Below are bulk modulus, minimum optical phonon frequency, maximum zone-centre phonon frequency without LO shift and Young's modulus for 8 crystals of space group Pm-3m. The values were computed with HSE06, using the unnamed code.

```
crystal   bulk modulus (GPa)  min. optical phonon at Γ (cm⁻¹)  max. phonon at Γ, no LO shift (cm⁻¹)  Young's modulus (GPa)
Lu3MgO                    76                           101.08                                349.30                  130.4
Y3ZnN                     86                            96.05                                365.06                  158.0
Sc3CuO                   109                           116.68                                466.20                  195.3
Y3InO                     86                           113.59                                385.40                  123.5
Ba3GaO                    34                            31.48                                160.52                   39.9
NbV3C4                   335                           232.37                                763.56                  601.5
Al3InSe4                  63                            58.63                                184.19                   75.1
Sc3ZnO                   107                           146.99                                495.16                  201.3
```

The bulk modulus of NbV3C4, 335 GPa, is the highest in the table. That of Ba3GaO, 34 GPa, is the lowest. In most cases, the higher the maximum zone-centre phonon frequency without LO shift, the higher the bulk modulus. Against the tendency: maximum zone-centre phonon frequency without LO shift 495.16 cm⁻¹ for Sc3ZnO and 466.20 cm⁻¹ for Sc3CuO, bulk modulus 107 GPa and 109 GPa. The bulk modulus of Sc3ZnO is thus lower despite its higher maximum zone-centre phonon frequency without LO shift. The mean bulk modulus is 82 GPa among the 5 crystals that contain oxygen and 161 GPa among the others.